Calculated minimum optical phonon frequency and density of crystals of three elements

This table lists 9 crystals of three elements together with their minimum optical phonon frequency and density, each computed with r2SCAN+SOC as implemented in the unnamed plane-wave code.

```
crystal  structure  min. optical phonon at Γ (cm⁻¹)  density (g/cm³)
Na2CdGe      F-43m                            110.1              4.6
Cs2SnI6      Fm-3m                             12.1              4.6
ZrHfO4       P-4m2                             75.8              8.3
ZnSnP2       P-4m2                             84.9              4.5
Sc3InN4       Cmmm                            139.6              5.4
Sc3AlN4       Cmmm                            180.0              4.2
HfSnO4       P-4m2                            −34.3              8.8
HfTiO4       P-4m2                           −138.2              7.7
ZnSnSb2      P-4m2                             47.7              5.6
```

Of the crystals considered, Sc3AlN4 has the highest minimum optical phonon frequency, at 180.0 cm⁻¹, whereas HfTiO4 has the lowest, at −138.2 cm⁻¹. On the whole, the data show an inverse tendency, with a lower density mostly found alongside a higher minimum optical phonon frequency. ZrHfO4 and Cs2SnI6 run counter to this tendency. The minimum optical phonon frequency of ZrHfO4 (75.8 cm⁻¹) exceeds that of Cs2SnI6 (12.1 cm⁻¹), whereas the density of ZrHfO4 (8.3 g/cm³) is higher than that of Cs2SnI6 (4.6 g/cm³). The 3 crystals that contain oxygen have a mean minimum optical phonon frequency of −32.2 cm⁻¹, compared with 95.7 cm⁻¹ for the remainder.

In the table of phonon frequencies, a negative value represents an imaginary frequency. Its presence shows that the structure, as given, is not stable.